Density of states near the Fermi level, lattice parameter a and Fermi velocity of crystals of space group F-43m

Given below are density of states near the Fermi level, lattice parameter a and Fermi velocity of 9 crystals of space group F-43m, as calculated with PBE using VASP.

| crystal | DOS within 0.2 eV of the Fermi level (states/eV per atom) | a (Å) | mean Fermi velocity (×10⁵ m/s) |
|---|---|---|---|
| Mn2NiSi | 0.9 | 5.663 | 1.348 |
| ZrHfAlFe | 1.4 | 6.474 | 1.867 |
| TiCoPtMo | 1.2 | 6.103 | 1.991 |
| NbNiCu2 | 1.0 | 5.959 | 2.489 |
| AlCu2Ru | 0.4 | 5.920 | 4.956 |
| NiCuAgBi | 0.4 | 6.528 | 5.968 |
| GdZnHgPt | 0.6 | 6.900 | 6.876 |
| In2NiAg | 0.4 | 6.694 | 6.963 |
| LiMgHgPd | 0.4 | 6.520 | 9.367 |

A tendency is seen: as the Fermi velocity rises, the density of states near the Fermi level mostly falls. The trend is not followed by TiCoPtMo and Mn2NiSi. The Fermi velocity of TiCoPtMo is higher (1.991 ×10⁵ m/s, against 1.348 ×10⁵ m/s for Mn2NiSi), while the density of states near the Fermi level of TiCoPtMo, at 1.2 states/eV per atom, is higher than the 0.9 states/eV per atom of Mn2NiSi. At 9.367 ×10⁵ m/s, the Fermi velocity of LiMgHgPd is the highest in the table. The lowest is that of Mn2NiSi, at 1.348 ×10⁵ m/s.